# Electron affinity, minimum direct gap and ionisation energy of films with (100) faces

Each row is one of 8 films with (100) faces. The columns give the electron affinity, minimum direct gap and ionisation energy. These are calculated values (SCAN, GPAW). Structure relaxation was a separate step. It used another method, PBE.

| crystal | crystal structure | film | electron affinity (eV) | minimum direct gap (eV) | ionisation energy (eV) |
|---|---|---|---|---|---|
| TiO2(100) | C2/m | 11.7 Å | 4.64 | 3.418 | 7.876 |
| Ga2O3(100) | C2/m | 18.2 Å | 4.94 | 2.510 | 7.443 |
| LiAgF2(100) | Pmn2_1 | 9.4 Å | 4.77 | 1.937 | 6.235 |
| GaAlP2(100) | P-4m2 | 17.5 Å | 4.36 | 1.852 | 5.782 |
| Si3Ge2Sn(100) | Imm2 | 4.1 Å, H-capped | 3.27 | 1.761 | 5.029 |
| Al2Ga3As5(100) | Imm2 | 6.1 Å | 4.85 | 0.818 | 5.395 |
| Ga2AsP(100) | C2/m | 13.1 Å | 4.44 | 0.345 | 4.783 |
| GeSn(100) | Pmm2 | 11.0 Å, H-capped | 4.26 | 0.339 | 4.596 |

The minimum direct gap is largest for TiO2(100) (3.418 eV) and smallest for GeSn(100) (0.339 eV). As a rule, a larger minimum direct gap comes with a higher ionisation energy. There may be exceptions. Compare Si3Ge2Sn(100) (minimum direct gap 1.761 eV, ionisation energy 5.029 eV) with Al2Ga3As5(100) (minimum direct gap 0.818 eV, ionisation energy 5.395 eV). Si3Ge2Sn(100) has the larger minimum direct gap, yet the lower ionisation energy.